# Results for crystals of space group P3m1 that contain silicon: calculated volume per atom, elastic constant C13 and elastic constant C11

The table below lists the volume per atom, elastic constant C13 and elastic constant C11 of 15 crystals of space group P3m1 that contain silicon, calculated with SevenNet-0 in SevenNet.

```
crystal	volume per atom (Å³)	C13 (GPa)	C11 (GPa)
SiC	10.496	94.9	390
HfSi5C6	11.301	113.8	360
ZrSi2C3	12.336	116.4	314
WSiC2	11.537	198.5	301
CoNi2Pt2Si4	14.083	129.8	273
Co3NiSiGe	11.122	122.9	273
CoNiIrSi6	13.958	160.7	180
Zr3Ni2PdSi3	17.756	127.2	166
SiGe	21.871	46.3	111
Si5Ge6C	20.308	49.6	102
Si3Ge2Sn	23.518	43.9	95
Co3Pt2Si3Ge2	15.289	105.4	87
Si3Ge5Sn2	24.756	41.9	78
SiGeSn2	28.776	37.6	65
Si2Ge3Sn3	27.342	37.0	64
```

In the majority of cases, the crystals of higher elastic constant C11 are those of smaller volume per atom. SiGe and Co3Pt2Si3Ge2 go against this tendency. SiGe has the higher elastic constant C11 of the two (111 GPa against 87 GPa). Yet its volume per atom is larger: 21.871 Å³ against 15.289 Å³. It should be kept in mind that such calculations do not show whether every one of these crystals can be synthesised. Some are known only on paper.